Density of states near the Fermi level, mean nearest-neighbour distance and work function calculated for films that contain antimony

Using VASP 6.6.1 with PBEsol, we computed the density of states near the Fermi level, mean nearest-neighbour distance and work function of 16 films that contain antimony, and the table reports the results.

```
crystal         crystal structure                     film  DOS within 0.2 eV of the Fermi level (states/eV per atom)  mean nearest-neighbour distance (Å)  work function (eV)
LiMgSb(110)          half-Heusler                   15.6 Å                                                        0.1                                2.710                2.82
Sb3As(0001)                     –  15 Å, As at the surface                                                        0.2                                2.864                4.91
B3SbP2(110)                     –  10 Å, Sb at the surface                                                        0.2                                1.957                4.05
Al2SbAs(110)                    –   8 Å, As at the surface                                                        0.3                                2.607                4.89
CuAg2Sb(010)               Pmn2_1                   10.3 Å                                                        0.3                                2.738                4.54
Cu6SnSb(0001)                   –   8 Å, Sb at the surface                                                        0.4                                2.589                4.46
PdSb2(001)                   Pa-3                    9.7 Å                                                        0.4                                2.625                4.32
In2SbAs(010)                   Cm                   11.4 Å                                                        0.4                                2.787                4.36
SnSb(001)               rock salt                    6.1 Å                                                        0.4                                2.915                4.50
PdSb(11-20)             NiAs type                   12.3 Å                                                        0.5                                2.675                4.71
CoAuSb4(110)                 P2/m                    6.3 Å                                                        0.5                                2.485                4.52
CrSb(11-20)             NiAs type                    7.9 Å                                                        0.6                                2.652                4.52
Pb3Sb2(0001)                    –  15 Å, Sb at the surface                                                        0.6                                3.307                4.56
NiSb(10-10)             NiAs type                    6.8 Å                                                        0.8                                2.505                4.69
BaRu2SbAs(101)                  –   8 Å, Sb at the surface                                                        1.0                                2.610                4.42
FeSb(10-10)             NiAs type                    3.4 Å                                                        1.2                                2.518                4.62
```

- Of all entries, Sb3As(0001) shows the largest work function and LiMgSb(110) the smallest, at 4.91 eV and 2.82 eV respectively.
- Within this table, the work function and the density of states near the Fermi level show no clear relation.
- The work function hardly distinguishes In2SbAs(010) from BaRu2SbAs(101), with 4.36 eV and 4.42 eV. Their densities of states near the Fermi level, however, are 0.4 states/eV per atom and 1.0 states/eV per atom.